Computed volume per atom and density of crystals that contain arsenic

The values of volume per atom and density in the table come from PET-MAD-S 1.6 calculations in UPET on 11 crystals that contain arsenic. The formula alone fixes the mean atomic mass, so the calculations do not affect it.

```
crystal      structure  volume per atom (Å³)  mean atomic mass (u)  density (g/cm³)
SnPbAs2            R3m                35.061                 118.9             5.63
Ga3Bi2As          Imm2                28.734                 117.0             6.76
Al3Sb2As          P3m1                27.289                  66.6             4.05
AlGa3Bi2As2         Pm                27.275                 100.5             6.12
GaIn3As2P2          Cm                25.555                  78.2             5.08
In2BAs3          I-4m2                22.823                  77.5             5.64
Si3As4           P-43m                21.907                  54.8             4.16
Ca3AsN            Pnma                21.324                  41.8             3.26
BaNi2AsP          I4mm                19.203                  72.1             6.24
AuB3As3             Pm                18.436                  64.9             5.84
Al2AsN            P3m1                15.889                  35.7             3.73
```

The volume per atom ranges from 15.889 Å³ for Al2AsN to 35.061 Å³ for SnPbAs2. A higher mean atomic mass tends to go with a larger volume per atom in this set. GaIn3As2P2 and Al3Sb2As run against this tendency: GaIn3As2P2 has the higher mean atomic mass of the two (78.2 u against 66.6 u), yet its volume per atom, 25.555 Å³, is smaller than that of Al3Sb2As, 27.289 Å³.